We report the distance to the site's neighbours, change in volume per atom and maximum gap near the Fermi level of 13 point defects in crystals that contain nitrogen. All values were computed with PBEsol in VASP.

```json
[
  {"crystal": "Sr2SiCN4", "crystal structure": "C2/m", "defect": "Ga-doped, cell of 32 atoms", "mean distance to neighbours (Å)": 1.729, "change in volume (%)": 1.440, "max. gap near the Fermi level (eV)": 1.277},
  {"crystal": "GaN", "crystal structure": "Cmc2_1", "defect": "6.25% C, −1.5% biaxial strain in the (11-20) plane", "mean distance to neighbours (Å)": 1.936, "change in volume (%)": 0.446, "max. gap near the Fermi level (eV)": 1.943},
  {"crystal": "AlGa4InN6", "crystal structure": "P3m1", "defect": "8.33% Fe", "mean distance to neighbours (Å)": 1.971, "change in volume (%)": 0.092, "max. gap near the Fermi level (eV)": 0.640},
  {"crystal": "Al5InN6", "crystal structure": "P3m1", "defect": "4.17% O", "mean distance to neighbours (Å)": 1.974, "change in volume (%)": 0.582, "max. gap near the Fermi level (eV)": 0.814},
  {"crystal": "Ge3Sn3N8", "crystal structure": "P-6", "defect": "Sb-doped, cell of 28 atoms", "mean distance to neighbours (Å)": 2.029, "change in volume (%)": 0.712, "max. gap near the Fermi level (eV)": 0.593},
  {"crystal": "Si5GeN8", "crystal structure": "Pm", "defect": "10% Sb", "mean distance to neighbours (Å)": 2.033, "change in volume (%)": 3.928, "max. gap near the Fermi level (eV)": 1.840},
  {"crystal": "HfZnAl4N6", "crystal structure": "Cm", "defect": "5.56% O", "mean distance to neighbours (Å)": 2.133, "change in volume (%)": 0.164, "max. gap near the Fermi level (eV)": 2.981},
  {"crystal": "AlN", "crystal structure": "zinc blende", "defect": "P-doped, cell of 54 atoms", "mean distance to neighbours (Å)": 2.175, "change in volume (%)": 2.806, "max. gap near the Fermi level (eV)": 2.119},
  {"crystal": "Sc3Al2N5", "crystal structure": "I4/mmm", "defect": "10% O", "mean distance to neighbours (Å)": 2.183, "change in volume (%)": -0.056, "max. gap near the Fermi level (eV)": 0.388},
  {"crystal": "Mg2SiGeN4", "crystal structure": "Pc", "defect": "6.25% S", "mean distance to neighbours (Å)": 2.208, "change in volume (%)": 5.662, "max. gap near the Fermi level (eV)": 3.035},
  {"crystal": "GaAl3N4", "crystal structure": "P-43m", "defect": "S-doped, cell of 32 atoms", "mean distance to neighbours (Å)": 2.253, "change in volume (%)": 3.900, "max. gap near the Fermi level (eV)": 2.474},
  {"crystal": "Sc4InN5", "crystal structure": "R-3m", "defect": "6.67% O", "mean distance to neighbours (Å)": 2.283, "change in volume (%)": -0.310, "max. gap near the Fermi level (eV)": 0.535},
  {"crystal": "Sc2InN3", "crystal structure": "C2/m", "defect": "16.7% Pb", "mean distance to neighbours (Å)": 2.392, "change in volume (%)": 1.430, "max. gap near the Fermi level (eV)": 0.856}
]
```

We observe a positive trend between the maximum gap near the Fermi level and the change in volume per atom. Exceptions may occur. An exception appears for HfZnAl4N6 with 5.56% O and Ga-doped Sr2SiCN4. Their maximum gaps near the Fermi level are 2.981 eV and 1.277 eV, so the maximum gap near the Fermi level of HfZnAl4N6 with 5.56% O is larger. Their changes in volume per atom are 0.164 % and 1.440 %, so the change in volume per atom of HfZnAl4N6 with 5.56% O is smaller.

The comparison of GaN with 6.25% C with Sc2InN3 with 16.7% Pb gives another counterexample. For GaN with 6.25% C, the maximum gap near the Fermi level is 1.943 eV, and for Sc2InN3 with 16.7% Pb, it is 0.856 eV. Despite the larger maximum gap near the Fermi level, GaN with 6.25% C has a change in volume per atom of 0.446 %, which is smaller than the 1.430 % of Sc2InN3 with 16.7% Pb. The maximum gap near the Fermi level barely separates HfZnAl4N6 with 5.56% O (2.981 eV) from Mg2SiGeN4 with 6.25% S (3.035 eV). The change in volume per atom does, with 0.164 % against 5.662 %.